Maximum atomic spin moments of crystals that contain iron

Here you find calculated maximum atomic spin moments for 9 crystals that contain iron. The method is PBEsol, and the program is VASP. The mean atomic mass is taken from the formula. It is not a result of the calculations.

| crystal | structure | mean atomic mass (u) | max. spin moment of an atom (μB) |
|---|---|---|---|
| FeCuPt2 | Pmmm | 127.39 | 3.1 |
| FeNi2Pt | Pmma | 92.08 | 3.0 |
| Fe2Co3Pt3 | P4mm | 109.22 | 2.9 |
| ZnFe2Co4Si | R-3m | 55.11 | 2.7 |
| Fe2CoRu | P4/mmm | 67.92 | 2.5 |
| FeNi | C2/c | 57.27 | 2.5 |
| Fe7CoNi6 | P4/mmm | 57.29 | 2.5 |
| Ga2Fe6C | P4/mmm | 54.06 | 2.2 |
| MnAlFe2 | Heusler | 48.40 | 2.2 |

- The mean maximum atomic spin moment is 3.0 μB for the 3 crystals that contain platinum. It is 2.4 μB for the remaining crystals.
- Compare the maximum atomic spin moment and mean atomic mass columns. Mostly, where the maximum atomic spin moment is larger, the mean atomic mass is higher too.
- Compare ZnFe2Co4Si (maximum atomic spin moment 2.7 μB, mean atomic mass 55.11 u) with Fe2CoRu (maximum atomic spin moment 2.5 μB, mean atomic mass 67.92 u). ZnFe2Co4Si has the larger maximum atomic spin moment, yet the lower mean atomic mass.